The following table covers 6 iron vacancies in crystals that contain nickel. Their maximum atomic spin moment, outward shift of the neighbours, density of states near the Fermi level and maximum shift of a host atom are not measured values but results of PBEsol calculations that I carried out with VASP.

```
crystal	crystal structure	defect	max. spin moment of an atom (μB)	mean outward shift of neighbours (Å)	DOS within 0.4 eV of the Fermi level (states/eV per atom)	max. shift of a host atom (Å)
MnFeNi	P3m1	Fe vacancy, cell of 26 atoms	0.462	-0.007	1.47	0.046
Fe3Ni	Fm-3m	Fe vacancy (next to 4 Fe and 4 Ni), cell of 31 atoms	2.668	-0.049	1.06	0.062
FeNi	P4/mmm	Fe vacancy, −4.5% biaxial strain in the (001) plane, cell of 31 atoms	2.592	-0.042	0.97	0.125
Fe2Ni3Pt3	P-4m2	Fe vacancy (next to 8 Ni and 4 Pt), −2% biaxial strain in the (001) plane, cell of 31 atoms	3.052	-0.013	0.96	0.042
Fe2CoNi	P4/mmm	Fe vacancy, cell of 31 atoms	2.701	-0.064	0.92	0.204
FeNi6Sb	P4/mmm	Fe vacancy, cell of 31 atoms	2.877	-0.022	0.89	0.059
```

- Where one crystal has a larger outward shift of the neighbours than another, its maximum shift of a host atom is in most cases smaller.
- The Fe vacancy in MnFeNi does not fit this tendency: its outward shift of the neighbours is larger than that of the Fe vacancy in Fe2Ni3Pt3 (-0.007 Å against -0.013 Å), yet its maximum shift of a host atom is larger (0.046 Å against 0.042 Å).
- The maximum shift of a host atom is largest for the Fe vacancy in Fe2CoNi and smallest for the Fe vacancy in Fe2Ni3Pt3, with values of 0.204 Å and 0.042 Å.